VASP was used with TPSS to calculate the band gap and lattice parameter a of 6 crystals of space group Fm-3m that contain lead. The table gives the results.

| crystal | band gap (eV) | a (Å) |
|---|---|---|
| Au3Pb | 0.000 | 6.85 |
| Ba2ZrPbO6 | 2.276 | 8.52 |
| ZrTiPb2O6 | 2.419 | 8.11 |
| HfTiPb2O6 | 2.463 | 8.06 |
| ScTaPb2O6 | 2.595 | 8.17 |
| MgPb2TeO6 | 2.627 | 7.98 |

Knowing the band gap of a crystal in this table says little about its lattice parameter a.